## Ionisation energy and band gap of films that contain nitrogen, as calculated

For 15 films that contain nitrogen we calculated the ionisation energy and band gap with r2SCAN in the unnamed code, and the table collects the results.

```
crystal,crystal structure,film,ionisation energy (eV),band gap (eV)
CsCN(010),Amm2,8.6 Å,5.960,5.0
KCSN(010),Pbcm,6.6 Å,6.387,4.9
BN(11-20),wurtzite,10.2 Å,6.946,4.6
ScAlIn2N4(010),Cm,3.4 Å,4.868,2.0
ScN(110),zinc blende,10.3 Å,3.724,1.9
In2PN(11-20),P3m1,3.9 Å,5.532,1.9
Ca2VN3(001),C2/c,5.7 Å,4.377,1.9
Al3GaP2N2(11-20),P3m1,7.0 Å,5.521,1.8
Al4PN3(11-20),P3m1,8.2 Å,4.593,1.4
YSc2InN4(100),I-4m2,9.3 Å,3.804,1.3
Ba2ZnAsN(010),P2_1/m,4.1 Å,2.361,1.1
Y3In2N5(11-20),R-3m,3.4 Å,3.621,0.9
ScInN2(010),C2/m,6.5 Å,4.453,0.6
YSc4N5(100),C2/m,18.8 Å,3.882,0.5
MgZn2N2(10-11),P-3m1,10.2 Å,3.784,0.5
```

The ionisation energy spans from 2.361 eV for Ba2ZnAsN(010) up to 6.946 eV for BN(11-20). If you sort by ionisation energy, the band gap tends to climb along with it. It is a tendency, not a strict rule. One pair that breaks the pattern is ScInN2(010) and ScN(110). The ionisation energy of ScInN2(010) is 4.453 eV and that of ScN(110) is 3.724 eV, yet the band gap of ScInN2(010), 0.6 eV, is smaller than the 1.9 eV of ScN(110).